**Calculated mean nearest-neighbour distance and surface energy of films with (100) faces**

The table lists the mean nearest-neighbour distance and surface energy of 15 films with (100) faces, which we calculate with PET-OMat-S in UPET.

<table>
<tr><th>crystal</th><th>crystal structure</th><th>film</th><th>mean nearest-neighbour distance (Å)</th><th>surface energy (J/m²)</th></tr>
<tr><td>InAu3(100)</td><td>Pmmn</td><td>4.7 Å</td><td>2.9214</td><td>0.53</td></tr>
<tr><td>GaIn2Sb3(100)</td><td>I-4m2</td><td>9.2 Å</td><td>2.7837</td><td>0.37</td></tr>
<tr><td>YVAl6(100)</td><td>I4mm</td><td>8.0 Å</td><td>2.7082</td><td>1.15</td></tr>
<tr><td>W4Mo(100)</td><td>C2/m</td><td>12.9 Å</td><td>2.6476</td><td>3.44</td></tr>
<tr><td>BaNi2As2(100)</td><td>I4/mmm</td><td>8.3 Å</td><td>2.5183</td><td>0.53</td></tr>
<tr><td>SrNi2Ge2(100)</td><td>I4/mmm</td><td>8.4 Å</td><td>2.4880</td><td>0.92</td></tr>
<tr><td>MnGaNi2(100)</td><td>I4/mmm</td><td>7.6 Å</td><td>2.4694</td><td>1.79</td></tr>
<tr><td>YScInN3(100)</td><td>Imm2</td><td>5.0 Å</td><td>2.2181</td><td>2.15</td></tr>
<tr><td>Ta3B2(100)</td><td>P4/mbm</td><td>9.3 Å</td><td>2.1598</td><td>3.09</td></tr>
<tr><td>ZrTi2N3(100)</td><td>C2/m</td><td>19.6 Å</td><td>2.1213</td><td>0.92</td></tr>
<tr><td>Sc4AlN5(100)</td><td>C2/m</td><td>9.1 Å</td><td>2.0594</td><td>3.03</td></tr>
<tr><td>RuB2(100)</td><td>Pmmn</td><td>14.3 Å</td><td>1.9047</td><td>2.38</td></tr>
<tr><td>YB4(100)</td><td>P4/mbm</td><td>10.5 Å</td><td>1.8822</td><td>2.24</td></tr>
<tr><td>NbVO4(100)</td><td>Imm2</td><td>6.0 Å</td><td>1.8757</td><td>0.37</td></tr>
<tr><td>TiO2(100)</td><td>C2/m</td><td>17.6 Å</td><td>1.8576</td><td>0.74</td></tr>
</table>

Among the crystals that contain boron, 3 in all, the mean surface energy is 2.57 J/m². For the rest it is 1.33 J/m². Sorting by surface energy leaves the mean nearest-neighbour distance without a clear pattern.